We calculate the density and lattice parameter a of 14 crystals of space group Pm-3n with SevenNet-0 in SevenNet and collect the values in the table below. The mean atomic mass is not a result of the calculations but follows from the formula.

<table>
<tr><th>crystal</th><th>density (g/cm³)</th><th>a (Å)</th><th>mean atomic mass (u)</th></tr>
<tr><td>Cr3Ga</td><td>7.745</td><td>4.59</td><td>56.4</td></tr>
<tr><td>Ti3Sb</td><td>6.185</td><td>5.22</td><td>66.3</td></tr>
<tr><td>V3Si</td><td>5.758</td><td>4.71</td><td>45.2</td></tr>
<tr><td>Nb3In</td><td>8.586</td><td>5.34</td><td>98.4</td></tr>
<tr><td>V3Sb</td><td>7.620</td><td>4.93</td><td>68.6</td></tr>
<tr><td>Nb3Ni</td><td>8.417</td><td>5.11</td><td>84.4</td></tr>
<tr><td>Cr3Si</td><td>6.630</td><td>4.52</td><td>46.0</td></tr>
<tr><td>Cu3As</td><td>8.277</td><td>4.74</td><td>66.4</td></tr>
<tr><td>V3Ir</td><td>10.455</td><td>4.79</td><td>86.3</td></tr>
<tr><td>Zr3Au</td><td>9.234</td><td>5.53</td><td>117.7</td></tr>
<tr><td>Nb3Ga</td><td>8.250</td><td>5.20</td><td>87.1</td></tr>
<tr><td>Ta3Au</td><td>16.994</td><td>5.25</td><td>185.0</td></tr>
<tr><td>Mn3As</td><td>8.475</td><td>4.55</td><td>59.9</td></tr>
<tr><td>PtMo3</td><td>12.680</td><td>5.02</td><td>120.7</td></tr>
</table>

Crystals with a higher mean atomic mass mostly have a higher density as well. Compare V3Sb with Mn3As: V3Sb has the higher mean atomic mass (68.6 u versus 59.9 u) but the lower density (7.620 g/cm³ versus 8.475 g/cm³). The volume per atom explains the result. For V3Sb it is 15.0 Å³, for Mn3As only 11.7 Å³. This difference more than makes up for the heavier atoms of V3Sb, so V3Sb has the lower density. The tendency fails again for Ti3Sb against Cr3Ga. With 66.3 u, Ti3Sb has a higher mean atomic mass than Cr3Ga with 56.4 u, while its density, 6.185 g/cm³, is lower than the 7.745 g/cm³ of Cr3Ga. Ti3Sb has heavier atoms than Cr3Ga, yet it is less dense. The reason is the larger volume per atom of Ti3Sb, 17.8 Å³ compared with 12.1 Å³, and density is mass per volume. The density ranges from 5.758 g/cm³ for V3Si to 16.994 g/cm³ for Ta3Au.